Change in volume per atom, substitution energy and distance to the site's neighbours for lithium-doped crystals

For 14 lithium-doped crystals, the table gives the change in volume per atom, substitution energy and distance to the site's neighbours, as calculated with PBEsol in VASP.

<table>
<tr><th>crystal</th><th>crystal structure</th><th>defect</th><th>change in volume (%)</th><th>substitution energy (eV)</th><th>mean distance to neighbours (Å)</th></tr>
<tr><td>Mg</td><td>fcc</td><td>Li-doped, cell of 27 atoms</td><td>-0.659</td><td>-0.058</td><td>3.152</td></tr>
<tr><td>NaI</td><td>rock salt</td><td>Li-doped, cell of 32 atoms</td><td>-1.291</td><td>0.173</td><td>3.079</td></tr>
<tr><td>CaCdAu2</td><td>Heusler</td><td>Li-doped, cell of 32 atoms</td><td>0.293</td><td>0.267</td><td>3.029</td></tr>
<tr><td>Mg3Sb2</td><td>P-3m1</td><td>Li-doped, cell of 45 atoms</td><td>-0.552</td><td>0.037</td><td>2.981</td></tr>
<tr><td>NaBr</td><td>rock salt</td><td>Li-doped, cell of 32 atoms</td><td>-1.453</td><td>0.126</td><td>2.845</td></tr>
<tr><td>MgS</td><td>NiAs type</td><td>Li-doped, cell of 36 atoms</td><td>-0.470</td><td>1.662</td><td>2.603</td></tr>
<tr><td>Be4GaRe</td><td>F-43m</td><td>Li-doped, cell of 48 atoms</td><td>-0.282</td><td>0.662</td><td>2.591</td></tr>
<tr><td>Mg3ZnS4</td><td>P-6m2</td><td>Li-doped, cell of 32 atoms</td><td>0.429</td><td>-0.133</td><td>2.588</td></tr>
<tr><td>ZnIn2S4</td><td>spinel</td><td>Li-doped, cell of 28 atoms</td><td>0.432</td><td>0.131</td><td>2.415</td></tr>
<tr><td>NaAuO2</td><td>Cmcm</td><td>Li-doped, cell of 32 atoms</td><td>-1.948</td><td>0.086</td><td>2.397</td></tr>
<tr><td>NaF</td><td>rock salt</td><td>Li-doped, cell of 32 atoms</td><td>-2.012</td><td>-0.183</td><td>2.192</td></tr>
<tr><td>MgZn2O3</td><td>P3m1</td><td>Li-doped, cell of 36 atoms</td><td>-0.830</td><td>3.342</td><td>1.984</td></tr>
<tr><td>ZnNi2O4</td><td>I4_1/a</td><td>Li-doped, cell of 28 atoms</td><td>-1.023</td><td>-0.870</td><td>1.972</td></tr>
<tr><td>MgZn3O4</td><td>P3m1</td><td>Li-doped, −2% biaxial strain in the (0001) plane, cell of 32 atoms</td><td>-0.651</td><td>0.427</td><td>1.955</td></tr>
</table>

The largest distance to the site's neighbours belongs to Li-doped Mg, at 3.152 Å. The smallest belongs to Li-doped MgZn3O4, at 1.955 Å. In this table, distance to the site's neighbours and change in volume per atom show no clear relation. The 4 crystals that contain oxygen have a mean distance to the site's neighbours of 2.077 Å, the others one of 2.748 Å. The distance to the site's neighbours of Li-doped ZnIn2S4, 2.415 Å, is close to that of Li-doped NaAuO2, 2.397 Å. Their changes in volume per atom, 0.432 % and -1.948 %, are not. Defects: neutral. Reference for exchanged atoms: the pure elements.